Here 8 point defects in crystals that contain oxygen are set out with their maximum gap near the Fermi level and distance to the site's neighbours. None of these figures is measured: each was computed with PBEsol in the unnamed plane-wave code.

```
crystal    crystal structure                      defect  max. gap near the Fermi level (eV)  mean distance to neighbours (Å)
GaCuW2O8                  P2                     3.12% N                               0.760                           1.9121
ZrSO                  P4/nmm  Lu-doped, cell of 24 atoms                               0.828                           2.2420
Na2Nb4O11               C2/m  Cu-doped, cell of 34 atoms                               1.272                           2.3112
CaO                rock salt                     3.7% Ge                               1.473                           2.6367
TiO2                  rutile                      25% La                               2.143                           2.3922
KNbO3                   Amm2  Sn-doped, cell of 40 atoms                               2.212                           2.0689
Al4CO4                Cmc2_1                     3.12% S                               2.732                           2.2259
Sr2NbAlO6              Fm-3m  Zn-doped, cell of 40 atoms                               2.878                           1.9875
```

Looking down the distance to the site's neighbours column, the values run from 1.9121 Å for GaCuW2O8 with 3.12% N up to 2.6367 Å for CaO with 3.7% Ge. Knowing the maximum gap near the Fermi level of a crystal in this table tells us little about its distance to the site's neighbours.